Calculated maximum gap near the Fermi level, maximum shift of a host atom and defect formation energy for potassium vacancies

Calculations with PBEsol, performed in VASP 6.6.1, provide the maximum gap near the Fermi level, maximum shift of a host atom and defect formation energy of the 11 potassium vacancies tabulated below.

| crystal | crystal structure | defect | max. gap near the Fermi level (eV) | max. shift of a host atom (Å) | defect formation energy (eV) |
|---|---|---|---|---|---|
| K4NiPtH4 | P4/mmm | K vacancy (5-fold site), cell of 29 atoms | 0.5 | 0.91 | 1.00 |
| RbKSn2O3 | R-3m | K vacancy, cell of 27 atoms | 1.3 | 0.17 | 2.57 |
| K2Sn2O3 | I2_13 | K vacancy, cell of 27 atoms | 1.2 | 0.21 | 2.62 |
| KPt2S3 | R-3m | K vacancy, cell of 23 atoms | 1.2 | 0.06 | 2.91 |
| K2V2MnO7 | P-42_1m | K vacancy, cell of 23 atoms | 0.7 | 0.39 | 2.98 |
| KH | rock salt | K vacancy, cell of 31 atoms | 3.3 | 0.19 | 3.13 |
| K2TaNbO6 | Fm-3m | K vacancy, cell of 29 atoms | 1.7 | 0.04 | 4.47 |
| K2PdCl4 | P4/mmm | K vacancy, cell of 27 atoms | 1.6 | 0.15 | 4.49 |
| K3TaNb2O9 | Amm2 | K vacancy (site 1 of 2), cell of 29 atoms | 2.0 | 0.04 | 4.52 |
| KBe2BO3F2 | R32 | K vacancy, cell of 35 atoms | 6.5 | 0.20 | 6.44 |
| K2NaAlF6 | Fm-3m | K vacancy, cell of 39 atoms | 7.1 | 0.12 | 6.55 |

In general, the defect formation energy is higher where the maximum gap near the Fermi level is larger. The trend does not hold for all pairs. The maximum gap near the Fermi level of the K vacancy in RbKSn2O3 is larger than that of the K vacancy in K2V2MnO7 (1.3 eV against 0.7 eV), but its defect formation energy is lower (2.57 eV against 2.98 eV). Of all crystals listed, the K vacancy in K2NaAlF6 shows the highest defect formation energy (6.55 eV). At the other end of the range stands the K vacancy in K4NiPtH4, with 1.00 eV. The defect energies are given for neutral defects, with atoms exchanged with the pure elements.